## Crystals that contain osmium: formation energy and net spin moment per atom

Calculations with PBE in Quantum ESPRESSO gave the formation energy and net spin moment per atom of the 7 crystals that contain osmium listed here.

| crystal | structure | formation energy (eV/atom) | net moment per atom (μB) |
|---|---|---|---|
| MnGaPtOs | R3m | −0.1706 | 0.00 |
| CaOsTeO2 | P4/mmm | −0.7840 | 0.03 |
| Rb2LiOs2O6 | R-3 | −1.2159 | 0.09 |
| MgOsO3 | R-3 | −1.5018 | 0.20 |
| Ba2ZnOsO6 | Fm-3m | −1.8978 | 0.20 |
| Zr2Co3Os | R-3m | −0.3304 | 0.20 |
| Li2NbOsO6 | R3 | −1.9037 | 0.25 |

The calculated net spin moment per atom was largest for Li2NbOsO6 (0.25 μB) and smallest for MnGaPtOs (0.00 μB). Crystals with a larger net spin moment per atom mostly had a lower formation energy. Zr2Co3Os was an exception when compared with Rb2LiOs2O6. Its net spin moment per atom was larger, 0.20 μB against 0.09 μB, and yet its formation energy was higher, −0.3304 eV/atom against −1.2159 eV/atom.